For this report, the band gaps of 8 crystals that contain selenium were calculated with revPBE using GPAW 26.7.0, and the results are collected in the following table. The geometries were not relaxed as part of these calculations, but had been relaxed beforehand with PBE. The mean atomic mass is included for comparison, and it is obtained from the chemical formula rather than from the calculations.

```
crystal      structure  mean atomic mass (u)  band gap (eV)
Hg6TeSe5          P3m1                143.83          0.000
Ga2Tl2Te3Se       Pma2                126.25          0.564
Hf2NbSe6          Immm                102.63          0.000
CdSe         rock salt                 95.69          0.000
Cd2SeS           P-4m2                 83.96          0.841
MgCd2Se3        P6_3mc                 81.01          1.105
AlGaSe3           C2/m                 66.72          0.232
Li6Hf2Se7         C2/c                 63.43          1.600
```

The mean atomic mass and the band gap appear to be inversely linked, since a higher mean atomic mass generally comes with a smaller band gap in this set. Ga2Tl2Te3Se does not follow this trend, however: its mean atomic mass is higher than that of CdSe (126.25 u against 95.69 u), yet its band gap, 0.564 eV, is larger than the 0.000 eV of CdSe.